Crystals of space group Pmm2: calculated densities of states near the Fermi level

For 15 crystals of space group Pmm2 I calculated the densities of states near the Fermi level with PBE, using Quantum ESPRESSO. The results are in the table. The crystal structures had been relaxed with PBEsol before these calculations. Unlike the other columns, the mean atomic mass came from the formula alone.

```
crystal    DOS within 0.2 eV of the Fermi level (states/eV per atom)  mean atomic mass (u)
Ta3Nb3Pb2                                                      1.194                   154
Ta3Nb3Sn2                                                      1.161                   132
GaSb3As3P                                                      0.226                    86
Nb3Zn                                                          0.948                    86
InSbAsP                                                        0.276                    86
NiRu                                                           1.245                    80
MoGeSnC                                                        0.499                    75
In4AsN3                                                        0.107                    72
ZrHfMo2N4                                                      0.585                    65
SnGeSiC                                                        0.285                    58
Mn2Co3Ni3                                                      1.464                    58
GaAgSO                                                         0.110                    56
Ti5Nb                                                          1.195                    55
NbMoCN                                                         0.149                    54
Ca2TiRuO6                                                      0.327                    33
```

Plotting the mean atomic mass against the density of states near the Fermi level for these crystals gave no clear pattern. The density of states near the Fermi level ranged from 0.107 states/eV per atom for In4AsN3 up to 1.464 states/eV per atom for Mn2Co3Ni3.